Maximum shift of a host atom and outward shift of the neighbours for a set of point defects in crystals that contain germanium

Table contents: maximum shift of a host atom and outward shift of the neighbours of 8 point defects in crystals that contain germanium, from GFN1-xTB calculations performed with tblite.

```json
[
  {"crystal": "GeSiC2", "crystal structure": "P-4m2", "defect": "Ge-on-Si antisite, cell of 32 atoms", "max. shift of a host atom (Å)": 0.1, "mean outward shift of neighbours (Å)": 0.07},
  {"crystal": "Si3Ge4Sn", "crystal structure": "Amm2", "defect": "Ge vacancy (next to 4 Si), −2% biaxial strain in the (001) plane, cell of 31 atoms", "max. shift of a host atom (Å)": 0.5, "mean outward shift of neighbours (Å)": -0.32},
  {"crystal": "SiGe4", "crystal structure": "R-3m", "defect": "Ge vacancy (site 2 of 4), cell of 29 atoms", "max. shift of a host atom (Å)": 0.1, "mean outward shift of neighbours (Å)": -0.13},
  {"crystal": "Si3Ge", "crystal structure": "Amm2", "defect": "Ge-on-Si antisite (next to 4 Si), +0.75% biaxial strain in the (11-20) plane, cell of 32 atoms", "max. shift of a host atom (Å)": 0.1, "mean outward shift of neighbours (Å)": 0.06},
  {"crystal": "Si2Ge", "crystal structure": "Pm", "defect": "Ge vacancy (site 4 of 4), cell of 23 atoms", "max. shift of a host atom (Å)": 0.2, "mean outward shift of neighbours (Å)": -0.10},
  {"crystal": "SiGe3", "crystal structure": "R-3m", "defect": "Si vacancy, cell of 71 atoms", "max. shift of a host atom (Å)": 0.2, "mean outward shift of neighbours (Å)": -0.17},
  {"crystal": "Si3Ge5", "crystal structure": "P3m1", "defect": "Ge vacancy (site 3 of 5), cell of 31 atoms", "max. shift of a host atom (Å)": 0.1, "mean outward shift of neighbours (Å)": -0.10},
  {"crystal": "Si2GeSn", "crystal structure": "R3m", "defect": "Si-on-Ge antisite, cell of 28 atoms", "max. shift of a host atom (Å)": 0.1, "mean outward shift of neighbours (Å)": -0.06}
]
```

The outward shift of the neighbours of the Ge-on-Si antisite in GeSiC2, 0.07 Å, is the maximum of the set. The minimum, -0.32 Å, belongs to the Ge vacancy in Si3Ge4Sn. The data show a general trend of maximum shift of a host atom falling with increasing outward shift of the neighbours. Compared with the Ge vacancy in SiGe4, the Ge vacancy in Si2Ge has a larger outward shift of the neighbours (-0.10 Å against -0.13 Å), while its maximum shift of a host atom is larger (0.2 Å against 0.1 Å).